**Mean nearest-neighbour distance, formation energy, density and net spin moment per atom of crystals that contain platinum: calculated values**

The mean nearest-neighbour distance, formation energy, density and net spin moment per atom of 12 crystals that contain platinum are given below. These values come from calculations with PBE in the unnamed plane-wave code.

| crystal | structure | mean nearest-neighbour distance (Å) | formation energy (eV/atom) | density (g/cm³) | net moment per atom (μB) |
|---|---|---|---|---|---|
| MnFe2Pt | Pmm2 | 2.565 | −0.0450 | 11.18 | 2.292 |
| Fe7Co5Pt2 | Cmmm | 2.474 | −0.0436 | 10.27 | 2.086 |
| Fe3Co2Pt | Cmmm | 2.496 | −0.0471 | 10.65 | 2.058 |
| MnFe2Co7Pt2 | Pmm2 | 2.513 | −0.0527 | 11.04 | 1.754 |
| LaGd3Pt4Bi4 | P-43m | 2.945 | −1.0194 | 11.56 | 1.749 |
| Fe2Pd3Pt3 | Fmm2 | 2.714 | −0.1505 | 14.27 | 0.989 |
| Co3Ni2Pt3 | R3m | 2.552 | 0.0268 | 13.96 | 0.944 |
| Ni12Pd2Pt | C2/m | 2.493 | 0.0519 | 10.24 | 0.591 |
| Co3PtSiGe | Pm | 2.362 | −0.2831 | 10.65 | 0.318 |
| Ag2Pt3Ru5 | Cmmm | 2.710 | 0.3628 | 14.41 | 0.120 |
| K4PtMoF12 | R-3m | 2.200 | −2.4080 | 3.55 | 0.111 |
| MnFePt | I4mm | 2.605 | −0.0848 | 12.53 | 0.000 |

Sorting by the net spin moment per atom does not put the formation energy in any clear order. The two quantities appear unrelated here.